For 16 point defects in crystals that contain gold, the table gives the maximum shift of a host atom and density of states near the Fermi level, as calculated with PBE in Quantum ESPRESSO.

| crystal | crystal structure | defect | max. shift of a host atom (Å) | DOS within 0.4 eV of the Fermi level (states/eV per atom) |
|---|---|---|---|---|
| Au2Pd | I4/mmm | Pd interstitial, cell of 28 atoms | 1.12 | 0.502 |
| MnAuSn | half-Heusler | Sn-on-Mn antisite, cell of 24 atoms | 0.07 | 0.328 |
| LaAl3Au | I4mm | La interstitial, cell of 26 atoms | 0.81 | 0.378 |
| LaAu2 | Imma | Au vacancy, cell of 23 atoms | 0.23 | 0.745 |
| LiZn2Au | Heusler | Au-on-Zn antisite, cell of 32 atoms | 0.10 | 0.263 |
| TiAu | P4/nmm | Au vacancy, cell of 31 atoms | 0.07 | 0.669 |
| ScAu3 | P6_3/mmc | Au vacancy, cell of 23 atoms | 0.07 | 0.537 |
| MgAu | CsCl type | Mg-on-Au antisite, cell of 32 atoms | 0.16 | 0.295 |
| SrAuSi3 | I4mm | Sr vacancy, cell of 24 atoms | 0.08 | 0.341 |
| Li2AuGe | F-43m | Li vacancy (next to 4 Ge and 4 Li), cell of 31 atoms | 0.24 | 0.272 |
| Sr2AgAuP2 | P-6m2 | Ag vacancy, cell of 23 atoms | 0.13 | 0.136 |
| Au5Sn | R32 | Au-on-Sn antisite, cell of 24 atoms | 0.04 | 0.299 |
| CdAu3 | Cu3Au type | O interstitial, cell of 33 atoms | 0.37 | 0.301 |
| Au | bcc | H interstitial, cell of 33 atoms | 0.08 | 0.282 |
| Au2Bi | cubic Laves | Bi vacancy, cell of 23 atoms | 0.12 | 0.336 |
| ZnAu | CsCl type | B interstitial, cell of 33 atoms | 0.46 | 0.244 |

Range of the density of states near the Fermi level: from 0.136 states/eV per atom for the Ag vacancy in Sr2AgAuP2 to 0.745 states/eV per atom for the Au vacancy in LaAu2. Maximum shift of a host atom and density of states near the Fermi level appear unrelated in these data.